Point defects in crystals that contain titanium: maximum atomic spin moment and distance to the site's neighbours

For 9 point defects in crystals that contain titanium, the maximum atomic spin moment and distance to the site's neighbours were calculated with PBE in VASP 6.6.1, and the results are collected in the table.

| crystal | crystal structure | defect | max. spin moment of an atom (μB) | mean distance to neighbours (Å) |
|---|---|---|---|---|
| TiNbCo4 | F-43m | Cr-doped, cell of 24 atoms | 2.51 | 2.76 |
| MgTiCu2 | P4/mmm | 25% Ta | 0.37 | 2.67 |
| TiCrC2 | R-3m | P-doped, cell of 28 atoms | 0.01 | 2.35 |
| TiSnPb2O6 | I4mm | 8.33% F | 0.29 | 2.24 |
| Ba2ZrTiO6 | Fm-3m | 16.7% N | 0.51 | 2.13 |
| TiO2 | Pbcn | 12.5% Nb | 0.19 | 2.01 |
| TiSiC2 | P3m1 | N-doped, cell of 48 atoms | 0.13 | 1.99 |
| Li4TiO4 | Cmcm | Sc-doped, cell of 36 atoms | 0.16 | 1.99 |
| BaTi2PbO6 | Imm2 | 25% Fe | 3.08 | 1.87 |

Knowing the maximum atomic spin moment of a crystal in this table says little about its distance to the site's neighbours. The maximum atomic spin moment ranges from 0.01 μB for P-doped TiCrC2 to 3.08 μB for BaTi2PbO6 with 25% Fe.